For this exercise we computed the minimum direct gap, effective electron mass and lattice parameter a of 6 crystals of space group P3m1 with rev-vdW-DF2, using Quantum ESPRESSO, and collected the results in the following table. The column with the mean atomic mass is derived from the formula and does not come from the calculations.

```
crystal	mean atomic mass (u)	minimum direct gap (eV)	electron mass (mₑ)	a (Å)
Sn2SeS3	68.76	0.967	0.34	3.739
WMo2Se2S4	73.55	0.951	0.65	3.215
CdPb2Cl6	82.17	2.669	0.58	4.133
W4Te2Se3S3	110.30	0.860	0.43	3.308
CdPb2Br6	111.80	2.202	0.42	4.235
W2TeSe3	122.03	1.117	0.48	3.361
```

Crystals with a larger lattice parameter a tend to have a larger minimum direct gap as well. You can see an exception in Sn2SeS3 and W2TeSe3: Sn2SeS3 has the larger lattice parameter a of the two, 3.739 Å compared with 3.361 Å, and still its minimum direct gap (0.967 eV) is smaller than that of W2TeSe3 (1.117 eV).